The table holds calculated gap between filled and empty levels and defect formation energy of 14 point defects in crystals that contain selenium. Method: PBE+D3(BJ). Program: VASP.

```
crystal      crystal structure                                                                                defect  gap between filled and empty levels (eV)  defect formation energy (eV)
SnSeS                     P3m1                                                   Sn-on-Se antisite, cell of 27 atoms                                     0.000                           1.4
Bi4Sb2Te5Se               P3m1                                     Te-on-Bi antisite (site 3 of 4), cell of 36 atoms                                     0.000                           1.3
GeSnSe3S                  P3m1                                            Se vacancy (site 3 of 3), cell of 23 atoms                                     0.000                           0.8
Pt2Sn2SeS7                P3m1                                                     Sn interstitial, cell of 37 atoms                                     0.000                           1.0
BiSb5Te6Se3                 Cm                                     Bi-on-Te antisite (site 3 of 6), cell of 30 atoms                                     0.000                           0.4
Sb2Te2Se                  R-3m                                                          Sb vacancy, cell of 34 atoms                                     0.000                           1.9
Bi4Se3                    R-3m                                  Bi vacancy (next to 3 Bi and 3 Se), cell of 27 atoms                                     0.000                           1.0
Mo2TeSe2S                 P3m1                                            Se vacancy (site 2 of 2), cell of 23 atoms                                     0.050                           3.2
WMo3Se4S4                 P3m1                                             S vacancy (site 3 of 4), cell of 35 atoms                                     0.057                           3.4
BiSb3Te5Se                 R3m                                     Bi-on-Sb antisite (site 3 of 3), cell of 30 atoms                                     0.092                          -0.3
Zr3HfSe7S                 P3m1                                                     Se interstitial, cell of 37 atoms                                     0.140                           1.4
Ga3InTeSe3                P3m1  Se vacancy (site 2 of 3), −2.4% biaxial strain in the (0001) plane, cell of 31 atoms                                     0.270                           1.8
Hf2Se3S                  P-3m1                                      S-on-Se antisite (site 1 of 3), cell of 36 atoms                                     0.292                          -0.5
Mo4TeSe4S3                  Cm                                      S-on-Se antisite (site 3 of 4), cell of 24 atoms                                     0.615                          -0.5
```

Here the gap between filled and empty levels says little about the defect formation energy. No clear trend is seen. The crystals that contain molybdenum number 3. Their defect formation energy is 2.0 eV on average, against 0.9 eV for the others.